Table entries give the volume per atom and formation energy for 14 crystals that contain vanadium. These values come from MACE-MPA-0 calculations carried out in MACE. Mean atomic masses are taken from the formula of each crystal.

| crystal | structure | volume per atom (Å³) | formation energy (eV/atom) | mean atomic mass (u) |
|---|---|---|---|---|
| VW2 | Fmmm | 15.42 | −0.07 | 140 |
| VSn2 | Fddd | 20.42 | −0.06 | 96 |
| Zr3V | Fm-3m | 20.77 | 0.17 | 81 |
| VGe2Sb | R3m | 19.76 | 0.19 | 79 |
| VMoSe4 | Cmmm | 21.54 | −0.40 | 77 |
| VMoSe4 | Pc | 20.48 | −0.36 | 77 |
| TaVN2 | P4/mmm | 9.78 | −1.00 | 65 |
| V3Ni8Mo | C2/m | 11.75 | −0.19 | 60 |
| HfV3N4 | Cmmm | 9.43 | −1.19 | 48 |
| NbVN2 | P4/mmm | 9.87 | −0.93 | 43 |
| VZn4N4 | P-43m | 11.87 | −0.04 | 41 |
| TiNbVN3 | C2/c | 9.68 | −1.25 | 39 |
| Ti2NbVSi8 | C222 | 13.89 | −0.54 | 39 |
| VS2 | Pnnm | 16.07 | −0.75 | 38 |

Crystals with a higher formation energy tend to have a larger volume per atom as well. VZn4N4 and VMoSe4 (Cmmm) run against this tendency. VZn4N4 has the higher formation energy (−0.04 eV/atom against −0.40 eV/atom), yet its volume per atom is smaller (11.87 Å³ against 21.54 Å³). V3Ni8Mo and VS2 form a second exception. V3Ni8Mo has the higher formation energy of the two, at −0.19 eV/atom against −0.75 eV/atom. Its volume per atom, however, is smaller than that of VS2, at 11.75 Å³ against 16.07 Å³. Among the 5 entries that contain nitrogen, the mean volume per atom is 10.13 Å³. Among the other entries, it is 17.79 Å³.